### Crystals of three elements: elastic constant C11 and effective hole mass

We used VASP with PBEsol to calculate the elastic constant C11 and effective hole mass of 6 crystals of three elements. The table shows the values.

```
crystal	structure	C11 (GPa)	hole mass (mₑ)
MgGeAs2	I-42d	85.8	0.1
Sr2CaTe3	P-3m1	65.5	0.3
Ag3IBr2	I4/mmm	63.6	0.4
ScCuS2	R-3m	84.6	0.4
NaSbN2	I-42d	145.3	0.5
Mg5TeSe4	I-4m2	69.6	0.7
```

The effective hole mass shows no clear trend with the elastic constant C11. NaSbN2 has the highest elastic constant C11, at 145.3 GPa, and Ag3IBr2 the lowest, at 63.6 GPa.